We consider 9 crystals that contain oxygen. Their minimum direct gaps, given in the table, are results of r2SCAN calculations carried out in GPAW 26.7.0. The structures on which these results rest had been relaxed with PBE beforehand. The column of mean atomic masses is derived from the formulas and not from the calculations.

```
crystal	structure	minimum direct gap (eV)	mean atomic mass (u)
HfO2	Pca2_1	5.10	70.2
TiSnPb2O6	P4mm	2.78	67.7
LuScTa2O8	P2	4.52	59.2
LuGaO3	R32	3.41	58.5
Zr3HfO8	P-4m2	4.67	48.3
Sr2TiSnO6	P4/mmm	2.72	43.8
Li2TaNbO6	P4/m	2.83	38.4
ZrGeO4	P-4m2	1.38	38.0
NaLiCo2O4	P2/m	1.59	26.5
```

On the whole, crystals with a higher mean atomic mass also have a larger minimum direct gap. Consider, as a counterexample, TiSnPb2O6 and Zr3HfO8. The mean atomic mass is 67.7 u for TiSnPb2O6 and 48.3 u for Zr3HfO8, whereas the minimum direct gap is 2.78 eV and 4.67 eV, so the minimum direct gap of TiSnPb2O6 is smaller despite its higher mean atomic mass. Among these crystals, HfO2 has the largest minimum direct gap and ZrGeO4 the smallest.